Band gaps of crystals that contain tin

The entries in the table are the band gaps of 13 crystals that contain tin, computed with LDA in PySCF 2.15.1. The atomic positions and cell shapes had already been relaxed with rVV10 before the present calculations. The mean atomic mass is simply obtained from the formula, whereas the other values come from the calculations.

| crystal | band gap (eV) | mean atomic mass (u) |
|---|---|---|
| Ge2SnPbSe4 (Pm) | 0.6 | 98.4 |
| SnBiSbTe4 (R3m) | 0.2 | 137.1 |
| Cd3SnTeSe3 (P4mm) | 0.0 | 102.6 |
| CdSnSeS (R3m) | 0.5 | 85.5 |
| Ge4Sn4Te9S3 (P1) | 0.3 | 100.5 |
| Ge2SnPbSe3S (Cm) | 0.7 | 92.5 |
| Ge4Sn2Pb2SeS7 (Cm) | 0.9 | 77.9 |
| MoSn3Se8 (P-6m2) | 0.0 | 90.3 |
| GeSnBi4S8 (C2/m) | 0.5 | 91.7 |
| GeSnI2Br2 (P2/m) | 1.5 | 100.8 |
| Ge2SnPbS4 (Pm) | 1.0 | 74.9 |
| ReSnSeS3 (P3m1) | 0.0 | 80.0 |
| Si3Sn4C9 (P3m1) | 0.0 | 41.7 |

The 7 crystals that contain germanium have a mean band gap of 0.8 eV, compared with 0.1 eV for the rest. Between the band gap and the mean atomic mass there is no clear relation in this table. We should keep in mind that such calculations do not show whether every one of these crystals can be made. Some are known only on paper.